Below are the distance to the site's neighbours, change in volume per atom and substitution energy of 16 point defects in crystals that contain silicon. The calculations used PET-OMAD-S as implemented in UPET 0.3.1.

| crystal | crystal structure | defect | mean distance to neighbours (Å) | change in volume (%) | substitution energy (eV) |
|---|---|---|---|---|---|
| Si4Ge2SnC3 | R3m | B-doped, cell of 30 atoms | 1.6193 | -3.1 | -0.63 |
| Si9GeC2 | Cm | In-doped, cell of 24 atoms | 2.1721 | 2.2 | 1.54 |
| NbSi3C4 | P3m1 | P-doped, cell of 32 atoms | 2.2969 | 2.5 | 0.56 |
| Si4Ge3 | Imm2 | P-doped, cell of 28 atoms | 2.3427 | -0.5 | 0.26 |
| TaSiC2 | R3m | As-doped, cell of 28 atoms | 2.3706 | 3.9 | 0.54 |
| SiGe4 | R-3m | Al-doped, cell of 70 atoms | 2.4542 | 0.3 | 0.06 |
| Ba3Al3SiGe2 | R32 | Zn-doped, cell of 36 atoms | 2.4773 | 0.8 | 0.43 |
| SiGe | I2_12_12_1 | In-doped, cell of 32 atoms | 2.5317 | 1.8 | 0.88 |
| Si2GeSn | P-4m2 | Al-doped, cell of 32 atoms | 2.5378 | 0.5 | 0.14 |
| Si6SnC | R3m | Bi-doped, cell of 32 atoms | 2.5481 | 0.8 | 1.00 |
| SiGeSn2 | P3m1 | Al-doped, cell of 32 atoms | 2.5804 | 0.1 | 0.40 |
| ScNbSi4 | I4/mmm | W-doped, cell of 24 atoms | 2.6297 | -1.0 | 1.46 |
| Si5C | C2/m | Mg-doped, cell of 24 atoms | 2.6485 | -4.1 | 1.17 |
| W4Si5Ge3 | Cm | Zr-doped, cell of 36 atoms | 2.7137 | 1.4 | -0.56 |
| TaNbSi4 | P2 | Hf-doped, cell of 36 atoms | 2.7207 | 0.7 | 0.24 |
| Ta2Si | I4/mcm | Hf-doped, cell of 24 atoms | 3.0231 | 0.8 | -0.23 |

The distance to the site's neighbours is largest for Hf-doped Ta2Si, at 3.0231 Å, and smallest for B-doped Si4Ge2SnC3, at 1.6193 Å. The distance to the site's neighbours does not follow the change in volume per atom in any clear way here. For the 6 entries that contain carbon, the mean distance to the site's neighbours comes to 2.2759 Å. The other entries average 2.6011 Å. The defects carry no charge. Atoms removed or added are exchanged with the pure elements.